This table gives formation energy and volume per atom for 10 crystals of two elements. The values are not measured. They were calculated with LDA+SOC, using the unnamed code.

```
crystal	formation energy (eV/atom)	volume per atom (Å³)
TaPd (R-3m)	-0.16	15.60
ThAl2 (P6/mmm)	-0.43	22.29
AlPd3 (I4/mcm)	-0.67	13.91
PtPb2 (fluorite)	-0.11	24.27
Zn3Al (Cu3Au type)	0.03	14.17
TaPd (P4/nmm)	-0.38	15.73
AlPt3 (I4/mcm)	-0.69	14.26
In2Pt (antifluorite)	-0.48	20.92
AlCu3 (Cu3Au type)	-0.20	11.56
TaPd (CsCl type)	-0.03	15.89
```

- The formation energy does not follow the volume per atom in any clear way for these crystals.
- Although TaPd (P4/nmm) and TaPd (CsCl type) are almost equal in volume per atom (15.73 Å³, 15.89 Å³), they differ clearly in formation energy (-0.38 eV/atom, -0.03 eV/atom).
- Of all crystals in the table, Zn3Al has the highest formation energy and AlPt3 the lowest.